The table lists the electron affinity, ionisation energy and band gap of 14 sheets that contain selenium, which I calculated with PBEsol+D3(BJ) in GPAW. I used structures that had been relaxed beforehand with r2SCAN+D3(BJ).

| crystal | form | electron affinity (eV) | ionisation energy (eV) | band gap (eV) |
|---|---|---|---|---|
| Sn2Se3S | 2 layers | 5.27 | 6.00 | 0.728 |
| InSe | 2 layers | 4.64 | 5.65 | 1.011 |
| Ga3InSe4 | 2 layers | 4.10 | 5.39 | 1.290 |
| GaIn5Se4S2 | single layer | 4.50 | 6.00 | 1.497 |
| GaSe | single layer | 3.57 | 5.60 | 2.027 |
| AlSe | 4 layers | 3.67 | 4.88 | 1.214 |
| GeAsSe | 2 layers | 3.66 | 5.39 | 1.725 |
| SnSe2 | 2 layers | 5.34 | 6.00 | 0.667 |
| Sn3Se2S4 | single layer | 5.23 | 6.20 | 0.969 |
| Bi2Se3 | 2 layers | 4.96 | 5.52 | 0.558 |
| BiSb3Se6 | single layer | 4.79 | 5.38 | 0.591 |
| Sb2Te2Se | 2 layers | 4.58 | 4.97 | 0.386 |
| As2Se3 | single layer | 4.22 | 4.89 | 0.673 |
| In2SeS | 2 layers | 4.67 | 5.86 | 1.185 |

Broadly, the band gap falls as the electron affinity rises across the table, though not in every case. Compared with Sb2Te2Se, Sn2Se3S has a larger electron affinity (5.27 eV against 4.58 eV) and still a band gap that is larger (0.728 eV against 0.386 eV). The 3 crystals that contain tin have a mean electron affinity of 5.28 eV, the others one of 4.31 eV. SnSe2 has the largest electron affinity in the table (5.34 eV), and GaSe has the smallest electron affinity (3.57 eV).